**Effective electron mass, band gap and volume per atom of crystals of three elements**

The effective electron mass, band gap and volume per atom of 6 crystals of three elements follow. They were calculated with VASP, using PBE. Mean atomic mass comes from the chemical formula alone, not from the calculations. Measured volumes are usually slightly smaller than those from PBE. Measured densities are correspondingly slightly higher.

| crystal | structure | electron mass (mₑ) | band gap (eV) | mean atomic mass (u) | volume per atom (Å³) |
|---|---|---|---|---|---|
| MgZn3S4 | Pmm2 | 0.2 | 2.269 | 44 | 20.899 |
| Li2CO3 | P6_3/mmc | 0.9 | 3.982 | 12 | 9.821 |
| Li8SnO6 | R-3 | 0.6 | 3.850 | 18 | 9.014 |
| Cd4TeS3 | P-43m | 0.1 | 0.665 | 84 | 28.429 |
| NaCuO | P4/mmm | 0.5 | 0.381 | 34 | 14.726 |
| PbIF | P4/nmm | 0.4 | 2.290 | 118 | 29.810 |

Of all entries, Li2CO3 has the largest band gap: 3.982 eV. At the other end is NaCuO, with 0.381 eV. There is a positive tendency. Where the band gap is larger, the effective electron mass is mostly larger too. Not every pair fits. For MgZn3S4 the band gap is 2.269 eV and the effective electron mass is 0.2 mₑ. For NaCuO they are 0.381 eV and 0.5 mₑ. The effective electron mass of MgZn3S4 is smaller, although its band gap is larger.